Results for crystals of space group I4/mcm: formation energy, mean nearest-neighbour distance and density

The table lists formation energy, mean nearest-neighbour distance and density for 12 crystals of space group I4/mcm, calculated with PET-OMat-S in UPET.

| crystal | formation energy (eV/atom) | mean nearest-neighbour distance (Å) | density (g/cm³) |
|---|---|---|---|
| Ta2B | -0.527 | 2.48 | 14.96 |
| Nb2B | -0.424 | 2.49 | 7.82 |
| Y5Ni2Bi | -0.468 | 2.94 | 6.36 |
| Zr2Al | -0.318 | 2.84 | 5.52 |
| InTlTe2 | -0.386 | 3.06 | 6.83 |
| MnSi2 | -0.218 | 2.42 | 4.86 |
| Co2Pd | 0.422 | 2.30 | 9.04 |
| Zr2Ir | -0.697 | 2.82 | 10.12 |
| Ta2Co | -0.243 | 2.57 | 14.98 |
| Pd2B | -0.090 | 2.34 | 10.34 |
| KInTe2 | -0.716 | 3.08 | 4.66 |
| CdPbSe2 | -0.451 | 2.87 | 7.62 |

Of all entries, Co2Pd shows the highest formation energy (0.422 eV/atom) and KInTe2 the lowest (-0.716 eV/atom). Formation energy and mean nearest-neighbour distance tend to move in opposite directions here. Crystals with a higher formation energy mostly show a smaller mean nearest-neighbour distance. Zr2Al and Ta2B do not follow this tendency. Zr2Al has the higher formation energy (-0.318 eV/atom against -0.527 eV/atom), but its mean nearest-neighbour distance is larger (2.84 Å against 2.48 Å).